Listed are 13 films that contain phosphorus together with their surface energy and mean nearest-neighbour distance. The numbers come from calculations with MACE-MPA-0, run in MACE.

\begin{tabular}{lrrrr}
\hline
crystal & crystal structure & film & surface energy (J/m²) & mean nearest-neighbour distance (Å) \\
\hline
In2SbP(11-20) & R3m & 6.6 Å & 0.40 & 2.6178 \\
AlTlAsP(11-20) & P3m1 & 8.2 Å & 0.44 & 2.4449 \\
Al3B2As3P2(11-20) & R3m & 3.7 Å & 0.49 & 2.1092 \\
GaInP2(100) & Pmn2\_1 & 10.0 Å & 0.61 & 2.4079 \\
MgZn2P2(11-20) & P-3m1 & 3.9 Å & 0.63 & 2.4401 \\
Al2AsP(11-20) & P3m1 & 7.9 Å & 0.64 & 2.3599 \\
B2PN(11-20) & P3m1 & 4.3 Å & 0.68 & 1.6153 \\
TaP4(001) & C2/c & 8.3 Å & 0.97 & 2.2523 \\
ThNi2P2(100) & P4/nmm & 8.1 Å & 1.16 & 2.3827 \\
CaFe2P2(101) & I4/mmm & 3.6 Å & 1.63 & 2.3681 \\
TaP(11-20) & WC type & 10.0 Å & 2.01 & 2.5060 \\
TaNbAsP(010) & Imm2 & 10.2 Å & 2.13 & 2.5280 \\
CoReP(010) & Pnma & 7.6 Å & 2.39 & 2.2166 \\
\hline
\end{tabular}

In this table the mean nearest-neighbour distance and the surface energy show no clear relation to each other. The largest mean nearest-neighbour distance in the table belongs to In2SbP(11-20), at 2.6178 Å. At the other end, B2PN(11-20) has the smallest mean nearest-neighbour distance, at 1.6153 Å. The mean nearest-neighbour distance barely separates TaP4(001) from CoReP(010), 2.2523 Å against 2.2166 Å, while the surface energy does: 0.97 J/m² for TaP4(001) and 2.39 J/m² for CoReP(010).